### Shear modulus, volume per atom, maximum zone-centre phonon frequency without LO shift and bulk modulus of crystals of space group P2/m

The table below lists the shear modulus, volume per atom, maximum zone-centre phonon frequency without LO shift and bulk modulus of 7 crystals of space group P2/m, calculated with GFN1-xTB in tblite 0.8.0.

\begin{tabular}{lrrrr}
\hline
crystal & shear modulus (GPa) & volume per atom (Å³) & max. phonon at Γ, no LO shift (cm⁻¹) & bulk modulus (GPa) \\
\hline
TaW7 & 154 & 16.732 & 258.2 & 312.4 \\
HfTi5N6 & 110 & 9.277 & 454.3 & 224.0 \\
Ti6CN5 & 109 & 9.305 & 541.2 & 240.5 \\
HfTi7N8 & 108 & 9.246 & 456.5 & 226.3 \\
IrRu3O8 & 70 & 10.790 & 585.9 & 170.7 \\
Ti7MoN8 & 70 & 9.233 & 439.4 & 193.1 \\
Si5Sn & 38 & 23.346 & 487.9 & 78.7 \\
\hline
\end{tabular}

The shear modulus ranges from 38 GPa for Si5Sn to 154 GPa for TaW7. Looking down the columns, the crystals with the higher shear modulus usually also have the higher bulk modulus. This does not hold for HfTi5N6 and Ti6CN5. Although HfTi5N6 has a higher shear modulus, 110 GPa against 109 GPa, its bulk modulus of 224.0 GPa is lower than the 240.5 GPa of Ti6CN5.